### How films that contain cobalt compare in work function and density of states near the Fermi level

What follows are the calculated work function and density of states near the Fermi level of 9 films that contain cobalt. The method was PBEsol, and the program was VASP. The atomic positions and cells come from an earlier relaxation with PBE.

| crystal | crystal structure | film | work function (eV) | DOS within 0.2 eV of the Fermi level (states/eV per atom) |
|---|---|---|---|---|
| Co2MoB4(001) | Immm | 12.4 Å | 5.111 | 0.416 |
| CoPdSi2(001) | P2_1 | 9.3 Å | 4.800 | 0.588 |
| Sr2CoH6(111) | Fm-3m | 4.3 Å | 1.293 | 0.363 |
| AlCo2Si2(10-10) | P-3m1 | 10.2 Å | 4.794 | 0.510 |
| CoWP(001) | Pnma | 13.5 Å | 4.434 | 0.685 |
| CoAuGe2(100) | Pmn2_1 | 3.6 Å | 4.552 | 0.612 |
| Co3NiCu2(100) | C2/m | 8.3 Å | 5.090 | 1.357 |
| CdCo2Si(110) | P4/mmm | 3.9 Å | 4.622 | 1.969 |
| CoSi2(111) | fluorite | 9.3 Å | 5.234 | 0.687 |

CoSi2(111) has the largest work function in the table. The smallest belongs to Sr2CoH6(111). Sorting the crystals by work function does not sort them by density of states near the Fermi level in any recognisable way.